# Crystals of space group Amm2: band gap and formation energy

We calculated the band gap and formation energy of 9 crystals of space group Amm2 with r2SCAN+rVV10, using VASP, and collected the results in the table.

| crystal | band gap (eV) | formation energy (eV/atom) |
|---|---|---|
| Si5C7 | 0.0 | 0.832 |
| InBPN | 0.0 | 0.530 |
| Al2B4Sb3N3 | 0.0 | 0.322 |
| B4AsN3 | 0.3 | -0.364 |
| SnPbSe2 | 0.6 | -0.551 |
| AlB2PN2 | 1.1 | -0.578 |
| Ga2BN3 | 2.8 | -0.630 |
| Pb2SeS | 1.2 | -0.660 |
| GaBN2 | 3.2 | -0.699 |

As a rule, the larger the band gap, the lower the formation energy, though not without exceptions. An exception is Ga2BN3: its band gap is larger than that of Pb2SeS (2.8 eV against 1.2 eV), yet its formation energy is higher (-0.630 eV/atom against -0.660 eV/atom).

Whether all of these crystals can be made is beyond what such calculations show, and some are only known on paper.